**Computed formation energy and density of crystals of space group P6_3/mmc that contain iron**

The table contains 20 crystals of space group P6_3/mmc that contain iron together with their formation energy and density, which were calculated with PBEsol in VASP.

\begin{tabular}{lrr}
\hline
crystal & formation energy (eV/atom) & density (g/cm³) \\
\hline
Fe2Pb & 0.55 & 11.6 \\
LiTlFe2 & 0.43 & 9.0 \\
FeGe & 0.38 & 6.3 \\
FeAs & 0.22 & 6.6 \\
FeSi & 0.22 & 4.7 \\
Fe2Pd & 0.19 & 9.3 \\
FeMoSn & 0.17 & 9.8 \\
FeTe & 0.16 & 8.1 \\
MnFeSn & 0.15 & 9.0 \\
Fe3GeC2 & 0.11 & 7.6 \\
CrFeGe & 0.06 & 8.1 \\
Fe3Sn & 0.01 & 9.0 \\
Fe2Ge & -0.10 & 8.7 \\
Fe3Ge & -0.14 & 8.7 \\
FeNiGe & -0.21 & 8.9 \\
Be2Fe & -0.28 & 4.9 \\
TiFe2 & -0.34 & 7.5 \\
Fe2Si & -0.35 & 7.1 \\
HfFe2 & -0.36 & 11.9 \\
FeWN2 & -0.40 & 12.0 \\
\hline
\end{tabular}

At the top end, the density of FeWN2 was 12.0 g/cm³. At the bottom end was FeSi, with a density of 4.7 g/cm³. Across the table, the formation energy did not follow the density in any clear way. LiTlFe2 (9.0 g/cm³) and FeNiGe (8.9 g/cm³) were nearly matched in density, but not in formation energy, where LiTlFe2 had 0.43 eV/atom and FeNiGe had -0.21 eV/atom.